## Calculated elastic constant C13, formation energy and bulk modulus for crystals that contain germanium

Using UPET 0.3.1 with PET-OMAD-S, the elastic constant C13, formation energy and bulk modulus were calculated for 11 crystals that contain germanium, and the results are collected in the table below.

| crystal | structure | C13 (GPa) | formation energy (eV/atom) | bulk modulus (GPa) |
|---|---|---|---|---|
| Ge4SnPb4C | R3m | 28.5 | 0.56 | 46.52 |
| MgIn2GeN4 | I-4 | 114.4 | −0.34 | 141.04 |
| MgGeP2 | I-42d | 54.4 | −0.29 | 67.19 |
| Ti2Pt2SiGe | P-4m2 | 134.7 | −0.94 | 163.92 |
| Sc3Ge2Cl | P-3m1 | 28.5 | −1.01 | 48.18 |
| ZrW3Si7Ge | I4mm | 105.6 | −0.38 | 187.55 |
| AgGeAs | P4_2/mmc | 38.7 | 0.36 | 66.88 |
| Si2Ge3Sn3 | P3m1 | 31.6 | 0.08 | 56.25 |
| SiGe2Pb | R3m | 36.6 | 0.23 | 52.91 |
| Ge4Se3S | P4/mmm | 13.6 | −0.24 | 63.94 |
| Si7Ge | R3m | 44.0 | 0.00 | 85.15 |

When the crystals are compared, those with a higher bulk modulus usually also show a higher elastic constant C13, though there may be exceptions. Ge4Se3S and SiGe2Pb go against this tendency. Ge4Se3S has the higher bulk modulus of the two (63.94 GPa against 52.91 GPa), but its elastic constant C13 (13.6 GPa) is lower than that of SiGe2Pb (36.6 GPa). The bulk modulus ranges from 46.52 GPa for Ge4SnPb4C up to 187.55 GPa for ZrW3Si7Ge.